# Computed maximum shift of a host atom and outward shift of the neighbours for zinc vacancies in crystals that contain oxygen

What we had here were 10 zinc vacancies in crystals that contain oxygen, and for each of them we calculated the maximum shift of a host atom and outward shift of the neighbours with MACE-MPA-0, using MACE.

| crystal | crystal structure | defect | max. shift of a host atom (Å) | mean outward shift of neighbours (Å) |
|---|---|---|---|---|
| ZnSb2O6 | P4_2/mnm | Zn vacancy, cell of 35 atoms | 0.088 | 0.014 |
| Zn2AlGa3O8 | R-3m | Zn vacancy, cell of 27 atoms | 0.116 | 0.098 |
| Zn4SiSnO8 | I-4 | Zn vacancy, cell of 27 atoms | 0.225 | 0.111 |
| Mg5Zn2O7 | C2/m | Zn vacancy, cell of 27 atoms | 0.149 | 0.115 |
| ZnO | wurtzite | Zn vacancy, cell of 35 atoms | 0.362 | 0.200 |
| Zn2CdO3 | P6_3mc | Zn vacancy (site 1 of 2), cell of 47 atoms | 0.370 | 0.206 |
| Mg2Zn3O5 | Cm | Zn vacancy (site 2 of 3), cell of 29 atoms | 0.227 | 0.215 |
| Mg3Zn4O7 | R3m | Zn vacancy (site 1 of 4), cell of 41 atoms | 0.345 | 0.216 |
| Zn3AlInO6 | R3m | Zn vacancy (site 2 of 3), cell of 32 atoms | 0.307 | 0.249 |
| Na2Zn2O3 | P2_1/c | Zn vacancy, cell of 27 atoms | 0.582 | 0.307 |

Crystals whose outward shift of the neighbours was larger usually had a maximum shift of a host atom that was larger as well, with some exceptions. One exception was the Zn vacancy in Zn3AlInO6 against the Zn vacancy in Zn2CdO3. The Zn vacancy in Zn3AlInO6 had the larger outward shift of the neighbours (0.249 Å against 0.206 Å), yet its maximum shift of a host atom was smaller, 0.307 Å against 0.370 Å. The Zn vacancy in Na2Zn2O3 stood out with the largest outward shift of the neighbours of the set, 0.307 Å, and the Zn vacancy in ZnSb2O6 with the smallest outward shift of the neighbours, 0.014 Å.